### Band gap, mean nearest-neighbour distance and lattice parameter b for a set of crystals of space group Cmcm that contain iodine

Shown below are 14 crystals of space group Cmcm that contain iodine with their band gap, mean nearest-neighbour distance and lattice parameter b. All values were calculated with r2SCAN using VASP 6.6.1.

```
crystal,band gap (eV),mean nearest-neighbour distance (Å),b (Å)
KI,4.21,3.520,13.4476
CsBaI3,4.15,3.522,16.3426
CsCaI3,3.97,3.300,15.9025
CsCu2I3,2.63,2.826,13.9107
TlI,2.52,3.345,13.0949
TlPbI3,2.52,3.284,15.2224
TlCdI3,2.47,3.101,14.8819
InPbI3,2.21,3.276,15.1267
CsSnI3,1.94,3.338,15.7074
TlGeI3,1.86,3.104,14.8029
InI,1.52,3.222,12.8884
AgI,1.05,2.981,13.5861
CuI,0.47,2.693,13.7254
AuI,0.00,2.917,14.2285
```

There is a tendency for a larger mean nearest-neighbour distance to go with a larger band gap. The trend does not hold everywhere. Compared with CsCu2I3, CsSnI3 has a larger mean nearest-neighbour distance (3.338 Å against 2.826 Å), but its band gap is smaller (1.94 eV against 2.63 eV).